The following table contains calculated values of formation energy and lattice parameter a for 7 crystals of space group Amm2 that contain germanium. The calculations were carried out in the unnamed code with r2SCAN+SOC.

| crystal | formation energy (eV/atom) | a (Å) |
|---|---|---|
| TaWSi2Ge2 | -0.1399 | 4.663 |
| W2SiGe3 | 0.0612 | 4.661 |
| WMoSi2Ge2 | -0.1501 | 4.617 |
| W2Si3Ge | -0.1565 | 4.581 |
| Ti2Pd3WGe3 | -0.4278 | 3.770 |
| Ti2Pd3MoGe3 | -0.5110 | 3.766 |
| Ti2TaPd3Ge3 | -0.5994 | 3.760 |

- As a rule, crystals with a higher formation energy are seen to have a larger lattice parameter a as well, although there are exceptions.
- Not all crystals follow the trend, as W2SiGe3 and TaWSi2Ge2 show. The formation energy is higher for W2SiGe3 (0.0612 eV/atom versus -0.1399 eV/atom), but the lattice parameter a of W2SiGe3, 4.661 Å, is smaller than that of TaWSi2Ge2, 4.663 Å.
- The 3 crystals that contain palladium have a mean lattice parameter a of 3.765 Å. For the others, a mean of 4.630 Å is found.
- The smallest lattice parameter a in this set, 3.760 Å, belongs to Ti2TaPd3Ge3, and the largest lattice parameter a, 4.663 Å, belongs to TaWSi2Ge2.